The mean nearest-neighbour distance and surface energy given here for 7 films with (110) faces came from MEAM calculations run in LAMMPS 22 Jul 2025.

```
crystal       crystal structure    film  mean nearest-neighbour distance (Å)  surface energy (J/m²)
Al2CoNi(110)             P4/mmm  10.2 Å                                2.431                    1.5
FeCo(110)             CsCl type   8.0 Å                                2.434                    2.5
Mn2FeCo(110)              F-43m   4.0 Å                                2.470                    1.8
Fe3Pd(110)                Fm-3m   4.1 Å                                2.493                    1.7
Cu(110)                     fcc  19.3 Å                                2.518                    1.4
AlPt(110)             CsCl type  17.3 Å                                2.623                    1.9
Pd(110)                     fcc  21.9 Å                                2.716                    1.7
```

Knowing the surface energy of a crystal here gave no clear indication of its mean nearest-neighbour distance. The mean nearest-neighbour distance was largest for Pd(110) and smallest for Al2CoNi(110), with values of 2.716 Å and 2.431 Å.